# Values of outward shift of the neighbours and maximum shift of a host atom for silicon vacancies

The table lists 11 silicon vacancies together with their outward shift of the neighbours and maximum shift of a host atom. All values were calculated with PBEsol in VASP 6.6.1.

```
crystal    crystal structure                                                               defect  mean outward shift of neighbours (Å)  max. shift of a host atom (Å)
Si5Ge4Sn3               P3m1                           Si vacancy (site 1 of 5), cell of 35 atoms                                 -0.31                           0.64
Si14GeSn               P-4m2                           Si vacancy (site 1 of 4), cell of 31 atoms                                 -0.16                           0.43
Si7Ge                    R3m                           Si vacancy (site 6 of 7), cell of 31 atoms                                 -0.12                           0.38
Si2GeSn                P-4m2  Si vacancy, +2% biaxial strain in the (001) plane, cell of 31 atoms                                 -0.23                           0.37
ZnSiN2                  R-3m                                         Si vacancy, cell of 27 atoms                                  0.23                           0.23
Co3PdSi4                  R3           Si vacancy (next to 6 Co, 1 Pd and 6 Si), cell of 31 atoms                                 -0.01                           0.17
NiPtSi2                 P4mm           Si vacancy (next to 4 Ni, 2 Pt and 4 Si), cell of 31 atoms                                  0.00                           0.11
YPt2Si2               P4/nmm                           Si vacancy (4-fold site), cell of 29 atoms                                 -0.10                           0.10
CoNi2Si6               P-3m1                 Si vacancy (next to 1 Co and 3 Ni), cell of 35 atoms                                  0.05                           0.09
ZrHfSi2O8              I-4m2                           Si vacancy (site 1 of 2), cell of 35 atoms                                  0.05                           0.07
Mg2Si           antifluorite                                         Si vacancy, cell of 47 atoms                                 -0.01                           0.01
```

The maximum shift of a host atom is largest for the Si vacancy in Si5Ge4Sn3 (0.64 Å) and smallest for the Si vacancy in Mg2Si (0.01 Å). Most crystals with a larger maximum shift of a host atom have a smaller outward shift of the neighbours. This is a tendency, not a strict rule. The Si vacancy in ZnSiN2 and the Si vacancy in Mg2Si go against this tendency. The Si vacancy in ZnSiN2 has the larger maximum shift of a host atom of the two (0.23 Å and 0.01 Å), but its outward shift of the neighbours of 0.23 Å is larger than that of the Si vacancy in Mg2Si, which is -0.01 Å.